### Calculated values of entropy at 298 K, volume per atom and density for crystals that contain mercury

Listed below are 12 crystals that contain mercury. For each, the entropy at 298 K, volume per atom and density were obtained by calculation with PBEsol in Quantum ESPRESSO.

| crystal | entropy at 298 K (J/(K·mol of atoms)) | volume per atom (Å³) | density (g/cm³) |
|---|---|---|---|
| HgAs2O6 (P-31m) | 19.2 | 11.699 | 7.04 |
| CdHgO2 (R-3m) | 30.8 | 16.358 | 8.76 |
| Rb2HgO2 (I4/mmm) | 39.7 | 23.950 | 5.60 |
| LiHg (CsCl type) | 39.7 | 17.345 | 9.93 |
| CdHgS2 (R3m) | 39.8 | 25.137 | 6.23 |
| ZnHgSe2 (P-4m2) | 43.1 | 25.450 | 6.91 |
| Zn3HgTe4 (P-43m) | 43.8 | 29.499 | 6.38 |
| HgS (zinc blende) | 44.0 | 25.329 | 7.58 |
| HgCdSe2 (R3m) | 46.4 | 28.590 | 6.84 |
| HgCdTe2 (R3m) | 50.0 | 34.583 | 6.82 |
| NaHg2 (P6/mmm) | 52.9 | 23.356 | 10.05 |
| HgTe (zinc blende) | 53.2 | 34.528 | 7.89 |

The entropy at 298 K ranges from 19.2 J/(K·mol of atoms) for HgAs2O6 to 53.2 J/(K·mol of atoms) for HgTe. The entropy at 298 K and the volume per atom tend to rise together across the table. Of NaHg2 and ZnHgSe2, it is NaHg2 that has the higher entropy at 298 K (52.9 J/(K·mol of atoms), against 43.1 J/(K·mol of atoms) for ZnHgSe2). Its volume per atom, however, is smaller: 23.356 Å³ against 25.450 Å³.